## Ionisation energy, minimum direct gap and electron affinity across films that contain indium

The table we put together listed the ionisation energy, minimum direct gap and electron affinity of 10 films that contain indium, all calculated with HSE06@PBE in GPAW 26.7.0. All the crystal structures had been relaxed beforehand with PBEsol, and those were the structures the calculations used.

| crystal | crystal structure | film | ionisation energy (eV) | minimum direct gap (eV) | electron affinity (eV) |
|---|---|---|---|---|---|
| GaIn2AsP2(010) | Imm2 | 18.4 Å | 5.34 | 1.5 | 3.9 |
| AlIn2SbP2(100) | Imm2 | 4.2 Å | 5.47 | 2.0 | 3.4 |
| AlInAs2(11-20) | R3m | 6.2 Å | 5.48 | 1.1 | 4.6 |
| Ga3InAs2P2(010) | Cm | 8.0 Å | 5.51 | 2.1 | 3.8 |
| Al2InAs3(100) | I-4m2 | 8.2 Å | 5.52 | 2.1 | 3.8 |
| InP(10-10) | wurtzite | 7.2 Å | 5.57 | 1.8 | 3.7 |
| AlInP2(11-20) | P3m1 | 14.0 Å | 5.73 | 2.4 | 3.8 |
| Al2InP3(100) | I-4m2 | 4.0 Å | 6.09 | 2.8 | 3.5 |
| Al2GaInN4(010) | Cm | 8.1 Å | 6.32 | 2.6 | 3.7 |
| Ga3InN4(010) | Cm | 8.2 Å | 6.40 | 2.3 | 4.1 |

For ionisation energy, the range ran from 5.34 eV for GaIn2AsP2(010) up to 6.40 eV for Ga3InN4(010). When we lined up minimum direct gap against ionisation energy, the crystals with a larger minimum direct gap mostly had a higher ionisation energy too, though not in every case.

Ga3InAs2P2(010) and InP(10-10) were among the cases that broke the trend. With 2.1 eV, Ga3InAs2P2(010) had a minimum direct gap that was larger than the 1.8 eV of InP(10-10), and still its ionisation energy of 5.51 eV was lower than the 5.57 eV of InP(10-10). Likewise, when we put Al2InP3(100) next to Ga3InN4(010), Al2InP3(100) had the larger minimum direct gap at 2.8 eV compared with 2.3 eV, but for ionisation energy it was the other way round from what the trend suggested, with 6.09 eV for Al2InP3(100) being lower than 6.40 eV for Ga3InN4(010). The 4 crystals that contain arsenic had a mean ionisation energy of 5.46 eV, compared with 5.93 eV for the others.